### Calculated minimum direct gaps for crystals that contain gallium

For this table I ran GPAW with RPBE+D3 on 6 crystals that contain gallium and took their minimum direct gaps from the output. I should mention that the geometries were relaxed beforehand with PBE+D3(BJ). I added the mean atomic mass for comparison, but it comes straight from the formula rather than from the calculations.

```
crystal          mean atomic mass (u)  minimum direct gap (eV)
AlGa5N6 (P-6m2)                  38.3                      1.9
GaInS2 (P-6m2)                   62.2                      1.1
Ga3InSe4 (P3m1)                  80.0                      0.7
GaInSe2 (P-6m2)                  85.6                      0.6
GaInSe2 (C2/m)                   85.6                      0.9
GaInTe2 (P-6m2)                 109.9                      0.3
```

As far as I can see, minimum direct gap tends to drop as mean atomic mass rises in this set. GaInSe2 (C2/m) and Ga3InSe4 don't fit the trend. Although GaInSe2 (C2/m) has the higher mean atomic mass (85.6 u versus 80.0 u), its minimum direct gap is larger: 0.9 eV against 0.7 eV.

The spread in minimum direct gap is set by AlGa5N6, at 1.9 eV, and GaInTe2, at 0.3 eV. The series GaInS2 1.1 eV, GaInSe2 (P-6m2) 0.6 eV, GaInTe2 0.3 eV shows the minimum direct gap dropping steadily as the element moves down the group.